**Maximum shift of a host atom and outward shift of the neighbours of point defects in crystals that contain oxygen**

Below are 10 point defects in crystals that contain oxygen. For each one, the table shows the maximum shift of a host atom and outward shift of the neighbours that come out of our PET-OMat-S+D3(BJ) calculations in UPET 0.3.1.

```json
[
  {"crystal": "MgZn2O3", "crystal structure": "P6_3mc", "defect": "Zn vacancy (site 1 of 2), cell of 35 atoms", "max. shift of a host atom (Å)": 0.264, "mean outward shift of neighbours (Å)": 0.22},
  {"crystal": "NaMnO2", "crystal structure": "P2/c", "defect": "Mn vacancy, cell of 31 atoms", "max. shift of a host atom (Å)": 0.535, "mean outward shift of neighbours (Å)": 0.19},
  {"crystal": "AlInCdO4", "crystal structure": "R3m", "defect": "Al vacancy, cell of 27 atoms", "max. shift of a host atom (Å)": 0.222, "mean outward shift of neighbours (Å)": 0.18},
  {"crystal": "Ga2O3", "crystal structure": "R-3c", "defect": "Ga vacancy, cell of 39 atoms", "max. shift of a host atom (Å)": 0.251, "mean outward shift of neighbours (Å)": 0.16},
  {"crystal": "Zn2GeSnO6", "crystal structure": "R3", "defect": "Ge-on-Zn antisite (site 1 of 2), cell of 40 atoms", "max. shift of a host atom (Å)": 0.151, "mean outward shift of neighbours (Å)": 0.15},
  {"crystal": "ZrGeO4", "crystal structure": "Cmmm", "defect": "Zr-on-Ge antisite, cell of 24 atoms", "max. shift of a host atom (Å)": 0.242, "mean outward shift of neighbours (Å)": 0.13},
  {"crystal": "MgO", "crystal structure": "rock salt", "defect": "Mg vacancy, cell of 53 atoms", "max. shift of a host atom (Å)": 0.115, "mean outward shift of neighbours (Å)": 0.11},
  {"crystal": "Al3GaO6", "crystal structure": "R3", "defect": "Ga-on-Al antisite (site 2 of 3), cell of 70 atoms", "max. shift of a host atom (Å)": 0.076, "mean outward shift of neighbours (Å)": 0.06},
  {"crystal": "HfO2", "crystal structure": "P2_1/c", "defect": "O vacancy (4-fold site), cell of 23 atoms", "max. shift of a host atom (Å)": 0.060, "mean outward shift of neighbours (Å)": -0.01},
  {"crystal": "HfSiGe2Sn4O16", "crystal structure": "Fmmm", "defect": "Si-on-Sn antisite (site 2 of 2), cell of 24 atoms", "max. shift of a host atom (Å)": 0.227, "mean outward shift of neighbours (Å)": -0.17}
]
```

Outward shift of the neighbours and maximum shift of a host atom tend to move together here: a larger outward shift of the neighbours usually comes with a larger maximum shift of a host atom. Compare the Mg vacancy in MgO with the Si-on-Sn antisite in HfSiGe2Sn4O16. With 0.11 Å against -0.17 Å, the Mg vacancy in MgO has the larger outward shift of the neighbours, yet its maximum shift of a host atom of 0.115 Å comes out smaller than the 0.227 Å we find for the Si-on-Sn antisite in HfSiGe2Sn4O16. The Al vacancy in AlInCdO4 and the Zr-on-Ge antisite in ZrGeO4 break the pattern too: the Al vacancy in AlInCdO4 has the larger outward shift of the neighbours (0.18 Å against 0.13 Å), yet its maximum shift of a host atom is smaller, 0.222 Å against 0.242 Å.